**Point defects in crystals that contain scandium: distance to the site's neighbours and maximum gap near the Fermi level**

This memo reports distance to the site's neighbours and maximum gap near the Fermi level for 13 point defects in crystals that contain scandium. All values come from PBE calculations in VASP.

| crystal | crystal structure | defect | mean distance to neighbours (Å) | max. gap near the Fermi level (eV) |
|---|---|---|---|---|
| ScAlN2 | R-3m | 7.14% Si | 2.463 | 0.325 |
| Sc3In2N5 | C2/m | Zn-doped, cell of 30 atoms | 2.328 | 1.452 |
| Y3Sc2Al2N7 | R3m | O-doped, cell of 42 atoms | 2.322 | 0.288 |
| Sc3AlN4 | I4/mmm | O-doped, cell of 32 atoms | 2.258 | 0.486 |
| Sc7InN8 | P2/m | 7.14% Zr | 2.256 | 0.342 |
| Y2Sc2InN5 | R3m | 12.5% Ti | 2.229 | 0.580 |
| ScCuSO | Pmm2 | 25% Zn | 2.174 | 0.343 |
| ScN | zinc blende | 12.5% Mg | 2.150 | 2.695 |
| Sc3GaN4 | R-3m | Ge-doped, cell of 32 atoms | 2.124 | 0.439 |
| Ba2ScNbO6 | Fm-3m | Hf-doped, cell of 40 atoms | 2.084 | 2.716 |
| LaSc2AlO6 | R3 | Ga-doped, cell of 40 atoms | 2.071 | 4.060 |
| ScAlMgO4 | R3m | Ge-doped, +0.5% biaxial strain in the (0001) plane, cell of 28 atoms | 1.992 | 2.510 |
| ScBO3 | R-3c | Be-doped, cell of 30 atoms | 1.541 | 4.159 |

Crystals with a larger distance to the site's neighbours mostly have a smaller maximum gap near the Fermi level. Zn-doped Sc3In2N5 and ScCuSO with 25% Zn go the other way. Zn-doped Sc3In2N5 has the larger distance to the site's neighbours, 2.328 Å against 2.174 Å, and still its maximum gap near the Fermi level is larger, 1.452 eV against 0.343 eV.